Below are the gap between filled and empty levels and maximum atomic spin moment of 6 point defects in crystals that contain fluorine. Every value was computed with HSE06@PBE using GPAW. The crystal structures were relaxed beforehand with PBE+D3(BJ).

```
crystal  crystal structure                                     defect  gap between filled and empty levels (eV)  max. spin moment of an atom (μB)
AsPN2F4                 Cm                  O-doped, cell of 24 atoms                                      1.86                              0.21
BiF5                  I4/m  F vacancy (1-fold site), cell of 23 atoms                                      1.48                              0.21
Mg3Cl5F               P3m1          Cl interstitial, cell of 37 atoms                                      2.17                              0.25
SbOF                  Pnma                F vacancy, cell of 23 atoms                                      1.48                              0.27
SbAsF6                  Pm                 Si-doped, cell of 32 atoms                                      3.17                              0.35
PbF4                I4/mmm               Pb vacancy, cell of 24 atoms                                      3.23                              0.79
```

On the whole, crystals with a larger gap between filled and empty levels also have a larger maximum atomic spin moment, though the trend is not strict. This does not hold for O-doped AsPN2F4 and the F vacancy in SbOF. The gap between filled and empty levels of O-doped AsPN2F4 is larger (1.86 eV against 1.48 eV), but its maximum atomic spin moment of 0.21 μB is smaller than the 0.27 μB of the F vacancy in SbOF. The gap between filled and empty levels of Si-doped SbAsF6 and of the Pb vacancy in PbF4 is nearly identical, at 3.17 eV and 3.23 eV, yet the maximum atomic spin moment is 0.35 μB for Si-doped SbAsF6 and 0.79 μB for the Pb vacancy in PbF4.